Zinc interstitials in crystals that contain oxygen compared by defect formation energy and maximum gap near the Fermi level

Calculations with PBE, run in GPAW, provide the defect formation energy and maximum gap near the Fermi level of the 6 zinc interstitials in crystals that contain oxygen in the table below.

\begin{tabular}{lrrrr}
\hline
crystal & crystal structure & defect & defect formation energy (eV) & max. gap near the Fermi level (eV) \\
\hline
Mg3ZnO4 & P-6m2 & Zn interstitial, cell of 33 atoms & 5.217 & 1.6 \\
MgZn2O3 & P3m1 & Zn interstitial, +0.75\% biaxial strain in the (0001) plane, cell of 25 atoms & 3.778 & 0.8 \\
MgZn3O4 & R3m & Zn interstitial, cell of 33 atoms & 3.680 & 0.7 \\
Mg2Zn2CdO5 & R3m & Zn interstitial, cell of 31 atoms & 2.537 & 0.5 \\
MgZnO2 & Pmn2\_1 & Zn interstitial, cell of 33 atoms & 3.610 & 1.4 \\
ZnO & zinc blende & Zn interstitial, cell of 33 atoms & 6.125 & 0.3 \\
\hline
\end{tabular}

In this table, the maximum gap near the Fermi level and the defect formation energy show no clear relation.